## Defect formation energy, outward shift of the neighbours and maximum shift of a host atom calculated for point defects in crystals that contain magnesium

We calculated the defect formation energy, outward shift of the neighbours and maximum shift of a host atom of 7 point defects in crystals that contain magnesium with PBEsol, using VASP 6.6.1, and collect the results in the table below.

```
crystal      crystal structure                                                                  defect  defect formation energy (eV)  mean outward shift of neighbours (Å)  max. shift of a host atom (Å)
Mg5Pb                      R32                                            Pb vacancy, cell of 23 atoms                          0.79                                 −0.07                          0.079
Sr2MgH6                  P-3m1                                             H vacancy, cell of 26 atoms                          1.25                                 −0.03                          0.087
BaLaMg4                  F-43m                                            La vacancy, cell of 23 atoms                          1.34                                  0.04                          0.126
SrMgSe2                   R-3m  Se vacancy, −1.5% biaxial strain in the (0001) plane, cell of 27 atoms                          4.21                                 −0.06                          0.069
Cs2Mg2I3Br3              P-6m2                              Cs vacancy (site 1 of 2), cell of 29 atoms                          4.28                                  0.06                          0.136
MgAlInO4                  Imma               O vacancy (next to 2 Al, 1 In and 1 Mg), cell of 27 atoms                          5.14                                 −0.01                          0.710
Ba3MgNb2O9               P-3m1                              O vacancy (next to 2 Nb), cell of 29 atoms                          6.24                                  0.07                          0.068
```

For the majority of entries, a crystal whose outward shift of the neighbours is larger than that of another also has a higher defect formation energy. For the H vacancy in Sr2MgH6 and the Se vacancy in SrMgSe2 the trend is reversed: the H vacancy in Sr2MgH6 has the larger outward shift of the neighbours of the two (−0.03 Å against −0.06 Å), while its defect formation energy is lower (1.25 eV against 4.21 eV). Values of the outward shift of the neighbours span the interval between −0.07 Å, found for the Pb vacancy in Mg5Pb, and 0.07 Å, found for the O vacancy in Ba3MgNb2O9. All defects considered are neutral, with energies given for atoms exchanged with the pure elements.